Table of elastic constant C12 and density of states near the Fermi level for crystals of two elements

Using SIESTA with vdW-DF-C09, the elastic constant C12 and density of states near the Fermi level were calculated for 19 crystals of two elements. The table shows the results.

<table>
<tr><th>crystal</th><th>C12 (GPa)</th><th>DOS within 0.2 eV of the Fermi level (states/eV per atom)</th></tr>
<tr><td>Ni3Pt (Cu3Au type)</td><td>200.0</td><td>1.637</td></tr>
<tr><td>LiLa (CsCl type)</td><td>23.0</td><td>1.525</td></tr>
<tr><td>HfCd2 (cubic Laves)</td><td>77.5</td><td>1.250</td></tr>
<tr><td>VRu3 (Cu3Au type)</td><td>243.6</td><td>1.160</td></tr>
<tr><td>NbTe2 (P6_3/mmc)</td><td>37.5</td><td>1.045</td></tr>
<tr><td>LaCu (CsCl type)</td><td>50.3</td><td>1.025</td></tr>
<tr><td>NbSe2 (P6_3/mmc)</td><td>51.5</td><td>0.985</td></tr>
<tr><td>LaZn (CsCl type)</td><td>55.3</td><td>0.952</td></tr>
<tr><td>Fe3Si (Cu3Au type)</td><td>215.0</td><td>0.869</td></tr>
<tr><td>VAu3 (Cu3Au type)</td><td>151.8</td><td>0.858</td></tr>
<tr><td>RuW (WC type)</td><td>284.9</td><td>0.797</td></tr>
<tr><td>FeNi3 (Cu3Au type)</td><td>183.0</td><td>0.745</td></tr>
<tr><td>VS2 (CdI2 type)</td><td>32.9</td><td>0.697</td></tr>
<tr><td>PdPb2 (I4/mmm)</td><td>54.0</td><td>0.594</td></tr>
<tr><td>VRh3 (Cu3Au type)</td><td>204.3</td><td>0.592</td></tr>
<tr><td>In2O (Pn-3m)</td><td>42.8</td><td>0.562</td></tr>
<tr><td>PtTe2 (CdI2 type)</td><td>52.3</td><td>0.435</td></tr>
<tr><td>ZnAg (CsCl type)</td><td>122.7</td><td>0.236</td></tr>
<tr><td>Cd2Si (antifluorite)</td><td>54.7</td><td>0.232</td></tr>
</table>

The elastic constant C12 ranges from 23.0 GPa for LiLa to 284.9 GPa for RuW. In this table, no clear link between the elastic constant C12 and the density of states near the Fermi level can be seen. Take LaZn (elastic constant C12 55.3 GPa, density of states near the Fermi level 0.952 states/eV per atom) and Cd2Si (elastic constant C12 54.7 GPa, density of states near the Fermi level 0.232 states/eV per atom): nearly the same elastic constant C12, but clearly different density of states near the Fermi level.